**Calculated minimum direct gap, energy above the bulk and electron affinity of single layers**

For this exercise, the minimum direct gap, energy above the bulk and electron affinity of 10 single layers were calculated with r2SCAN+D4, using VASP, and collected in the table below.

| crystal | minimum direct gap (eV) | energy above the bulk (J/m²) | electron affinity (eV) |
|---|---|---|---|
| BeCl2 | 7.0 | 0.2 | 1.4 |
| AlSe | 3.0 | 0.2 | 3.4 |
| GaSe | 2.6 | 0.2 | 3.5 |
| CdCl2 | 4.7 | 0.2 | 3.7 |
| As | 2.4 | 0.3 | 3.7 |
| Tl2O | 1.2 | 0.3 | 3.8 |
| Bi2Sb2Te3Se3 | 1.1 | 0.3 | 4.5 |
| Sb2TeSe2 | 1.2 | 0.3 | 4.6 |
| Sb2Se3 | 1.0 | 0.3 | 4.8 |
| Sb2S3 | 1.2 | 0.2 | 5.0 |

As a rule, though not without exceptions, the crystals with the larger electron affinity were those with the smaller minimum direct gap. One exception was Sb2S3. Its electron affinity of 5.0 eV was larger than the 4.5 eV of Bi2Sb2Te3Se3, but its minimum direct gap of 1.2 eV was larger than the 1.1 eV of Bi2Sb2Te3Se3.